Crystals that contain nitrogen, calculated longitudinal speed of sound and elastic constant C33

Below are longitudinal speed of sound and elastic constant C33 of 7 crystals that contain nitrogen. We calculated them with Quantum ESPRESSO 7.5 at the PBEsol level.

| crystal | structure | longitudinal speed of sound (km/s) | C33 (GPa) |
|---|---|---|---|
| TiMoN2 | P4/mmm | 8.32 | 650 |
| Al2GaAsN2 | I-4m2 | 6.84 | 176 |
| NaSbN2 | R-3m | 6.04 | 163 |
| SrZrN2 | R-3m | 7.28 | 347 |
| HfTi2N3 | P-3m1 | 7.82 | 493 |
| Ga2AsN | P-4m2 | 5.46 | 146 |
| ZrSiGe4N8 | R3m | 7.96 | 422 |

Of all entries, TiMoN2 has the highest elastic constant C33, 650 GPa. Ga2AsN has the lowest one, 146 GPa. Where the longitudinal speed of sound is higher, the elastic constant C33 is usually higher too. The tendency does not hold for ZrSiGe4N8 compared with HfTi2N3. ZrSiGe4N8 has the higher longitudinal speed of sound, 7.96 km/s against 7.82 km/s. Its elastic constant C33 of 422 GPa is still lower than the 493 GPa of HfTi2N3.